Table of net spin moment per atom and formation energy: crystals that contain molybdenum

Using VASP 6.6.1 at the PBEsol level, I obtained the net spin moment per atom and formation energy of 7 crystals that contain molybdenum, as listed below.

```
crystal     structure  net moment per atom (μB)  formation energy (eV/atom)
NdMo6Te8          R-3                      0.23                       -0.42
NiMo6Se8          R-3                      0.02                       -0.44
WMoO5            Pmmm                      0.04                       -2.09
Mo2F5            C2/c                      1.00                       -1.75
MnCoMo2Ge2       P3m1                      0.50                       -0.05
In4Mo            Immm                      0.23                        0.49
ZrHfMo2O8        Pmmm                      0.33                       -2.64
```

Among these crystals, the formation energy of In4Mo is highest, at 0.49 eV/atom, while that of ZrHfMo2O8 is lowest, at -2.64 eV/atom. In this table I find no clear relation between the formation energy and the net spin moment per atom.